Mean nearest-neighbour distance, band gap and lattice parameter c in a set of crystals of space group C222 that contain phosphorus

Here are 8 crystals of space group C222 that contain phosphorus. The columns show mean nearest-neighbour distance, band gap and lattice parameter c. These are calculated values. The method is PBEsol, and the program is Quantum ESPRESSO.

| crystal | mean nearest-neighbour distance (Å) | band gap (eV) | c (Å) |
|---|---|---|---|
| In4Cu2AsPSe4 | 2.476 | 0.0 | 5.87 |
| Al4Cu2AsPSe4 | 2.380 | 0.8 | 5.54 |
| Al4GaInP6 | 2.378 | 1.5 | 5.53 |
| Al6AsP5 | 2.375 | 1.3 | 5.50 |
| Ga4Cu2AsPSe4 | 2.372 | 0.0 | 5.54 |
| Ga6AsP5 | 2.361 | 1.4 | 5.47 |
| AlGa5P6 | 2.356 | 1.5 | 5.44 |
| Al2BP3 | 2.138 | 0.9 | 5.25 |

- The top value of the lattice parameter c belongs to In4Cu2AsPSe4: 5.87 Å. The bottom value belongs to Al2BP3: 5.25 Å.
- Compare the lattice parameter c with the mean nearest-neighbour distance. Crystals with a larger lattice parameter c mostly have a larger mean nearest-neighbour distance too. This is a tendency, not a rule.
- Ga4Cu2AsPSe4 and Al4GaInP6 break this trend. Ga4Cu2AsPSe4 has the larger lattice parameter c of the two, 5.54 Å against 5.53 Å. Yet its mean nearest-neighbour distance is smaller: 2.372 Å against 2.378 Å.
- Consider the crystals that contain selenium. There are 3 of them. On average their lattice parameter c is 5.65 Å, against 5.44 Å for the others.